Below are the band gap, layer spacing and interlayer binding energy of 10 sheets that contain selenium, each obtained from a PBE+D3(BJ) calculation in GPAW.

| crystal | form | band gap (eV) | layer spacing (Å) | binding energy of the two layers (J/m²) |
|---|---|---|---|---|
| WTeSe | turned 180°, Te over W | 0.849 | 6.6332 | 0.600 |
| PtSe2 | parallel, Se over a deeper Se | 0.200 | 4.9846 | 0.563 |
| WSe2 | parallel, Se over W | 1.287 | 6.4034 | 0.554 |
| TiSeS | turned 180°, S over Ti | 0.000 | 5.8903 | 0.477 |
| MoTeSe | parallel, Te over Se | 0.780 | 7.2862 | 0.365 |
| GaInSeS | parallel, Se over In | 1.259 | 8.0248 | 0.292 |
| HfTeSe | parallel, Te over Se | 0.000 | 7.0406 | 0.287 |
| Al2TeSe | parallel, Se over Al | 1.343 | 8.3244 | 0.279 |
| SnSe2 | parallel, Se over Se | 0.711 | 6.8720 | 0.207 |
| GaSe | parallel, Se over Se | 1.676 | 8.6170 | 0.195 |

The largest layer spacing belongs to GaSe, at 8.6170 Å. The smallest layer spacing belongs to PtSe2, at 4.9846 Å. In most cases, the interlayer binding energy is lower where the layer spacing is larger. Compare GaInSeS and SnSe2: layer spacing 8.0248 Å against 6.8720 Å, interlayer binding energy 0.292 J/m² against 0.207 J/m². Despite the larger layer spacing, GaInSeS has the higher interlayer binding energy.